## Crystals that contain titanium: calculated minimum direct gaps

Below are 9 crystals that contain titanium. Their minimum direct gaps come from PBE calculations carried out in CP2K 2026.2. The structures used here had first been relaxed with PBEsol. The mean atomic mass was obtained from the chemical formula rather than from the calculations.

| crystal | structure | mean atomic mass (u) | minimum direct gap (eV) |
|---|---|---|---|
| Hf3TiO8 | Cmmm | 59 | 1.814 |
| ZrTiO4 | Pc | 34 | 2.908 |
| ZrTiSi2O8 | Pmm2 | 27 | 3.057 |
| ZrTiSi2O8 | I-4m2 | 27 | 2.640 |
| BaSrHfTiO6 | I-4 | 55 | 2.533 |
| ScTi2AuO6 | Pmm2 | 43 | 1.892 |
| Hf3TiO8 | Amm2 | 59 | 2.891 |
| ZrHfTi2Se8 | Pm | 83 | 0.207 |
| ZrHfTi2O8 | P-4m2 | 41 | 2.366 |

A larger minimum direct gap tends to go with a lower mean atomic mass in this table. Hf3TiO8 (Amm2) and ZrHfTi2O8 go against this tendency: Hf3TiO8 (Amm2) has the larger minimum direct gap (2.891 eV against 2.366 eV), yet its mean atomic mass, 59 u, is higher than that of ZrHfTi2O8, 41 u.

ZrTiO4 and Hf3TiO8 (Amm2) have nearly the same minimum direct gap, 2.908 eV and 2.891 eV, but clearly different mean atomic masses, 34 u and 59 u. ZrTiSi2O8 (Pmm2) has the largest minimum direct gap in the table, 3.057 eV, and ZrHfTi2Se8 the smallest, 0.207 eV.